## On the substitution energy and gap between filled and empty levels of sodium-doped crystals

For 13 sodium-doped crystals, the substitution energy and gap between filled and empty levels were calculated with PBE, using VASP 6.6.1. The results are collected in the following table.

| crystal | crystal structure | defect | substitution energy (eV) | gap between filled and empty levels (eV) |
|---|---|---|---|---|
| BaCaF4 | R-3m | Na-doped, cell of 24 atoms | 6.1 | 0.00 |
| PbF2 | fluorite | Na-doped, cell of 24 atoms | 1.1 | 0.00 |
| SrCaTi2O6 | I-42m | Na-doped, cell of 40 atoms | 4.4 | 0.00 |
| K2MgZnF6 | Fm-3m | Na-doped, cell of 30 atoms | 0.5 | 5.35 |
| Li2TaNbO6 | R3 | Na-doped, cell of 40 atoms | 0.7 | 3.41 |
| MgZnCd2Se4 | I-4 | Na-doped, cell of 32 atoms | 1.8 | 0.00 |
| Li2HfWO6 | R3 | Na-doped, cell of 40 atoms | 0.8 | 2.94 |
| AlGaCu2O4 | P-3m1 | Na-doped, cell of 32 atoms | -0.9 | 1.08 |
| SrMgF4 | Cmc2_1 | Na-doped, cell of 24 atoms | 5.9 | 0.00 |
| BaSrTi2O6 | P4mm | Na-doped, cell of 40 atoms | 4.4 | 0.00 |
| CaCdF4 | P4/mmm | Na-doped, cell of 24 atoms | 1.3 | 0.00 |
| KCaCO3F | P-6m2 | Na-doped, cell of 28 atoms | 0.4 | 4.33 |
| K2TaNbO6 | Fm-3m | Na-doped, cell of 30 atoms | 0.1 | 1.79 |

In most cases, a crystal with a higher substitution energy than another had a smaller gap between filled and empty levels. An exception was found in Na-doped K2MgZnF6 and Na-doped AlGaCu2O4. Although the substitution energy was higher for Na-doped K2MgZnF6 (0.5 eV) than for Na-doped AlGaCu2O4 (-0.9 eV), the gap between filled and empty levels of Na-doped K2MgZnF6 was larger: 5.35 eV against 1.08 eV. Na-doped Li2TaNbO6 and Na-doped K2TaNbO6 also ran against the tendency. Na-doped Li2TaNbO6 had the higher substitution energy, 0.7 eV against 0.1 eV, but its gap between filled and empty levels was larger, 3.41 eV compared with 1.79 eV. The values of the substitution energy spanned the range between Na-doped AlGaCu2O4, with -0.9 eV, and Na-doped BaCaF4, with 6.1 eV.